# Films with (001) faces: minimum direct gap and ionisation energy

The following table collects calculated minimum direct gap and ionisation energy for 16 films with (001) faces. We obtain them with HSE06 in VASP. The crystal structures come from an earlier relaxation with PBEsol.

| crystal | crystal structure | film | minimum direct gap (eV) | ionisation energy (eV) |
|---|---|---|---|---|
| SiGeN2O(001) | P2_1 | 14.4 Å | 4.50 | 7.425 |
| HfTiO4(001) | C2/m | 12.9 Å | 4.96 | 7.774 |
| YbH2(001) | Pnma | 9.8 Å | 3.83 | 5.034 |
| Ta2O5(001) | C2/c | 10.7 Å | 4.05 | 8.929 |
| ZrHfO4(001) | – | 7 Å, O at the surface | 5.27 | 6.873 |
| RbBr(001) | – | 10 Å, Rb at the surface | 5.42 | 6.690 |
| MgO(001) | rock salt | 8.4 Å | 4.95 | 6.356 |
| CaBr2(001) | Pnnm | 4.3 Å | 6.03 | 8.279 |
| TeO2(001) | P4_32_12 | 11.2 Å | 4.21 | 6.819 |
| ZrGeO4(001) | I4_1/a | 7.9 Å | 5.70 | 8.701 |
| LiAlO2(001) | P4_12_12 | 9.4 Å | 5.46 | 7.493 |
| SnF2(001) | P4_12_12 | 6.1 Å | 4.22 | 6.505 |
| PtP2(001) | Pa-3 | 5.7 Å | 1.03 | 5.816 |
| MgZnO2(001) | – | 11 Å, Zn at the surface | 4.42 | 5.500 |
| CdS(001) | rock salt | 8.1 Å | 2.54 | 5.554 |
| PbSe(001) | rock salt | 12.3 Å | 1.35 | 4.686 |

The lowest ionisation energy belongs to PbSe(001) (4.686 eV), the highest ionisation energy to Ta2O5(001) (8.929 eV). As a rule, the ionisation energy is higher where the minimum direct gap is larger. Compare RbBr(001) with Ta2O5(001): the minimum direct gap is 5.42 eV for RbBr(001) and 4.05 eV for Ta2O5(001), while the ionisation energy is 6.690 eV and 8.929 eV. So the crystal with the larger minimum direct gap here has the lower ionisation energy.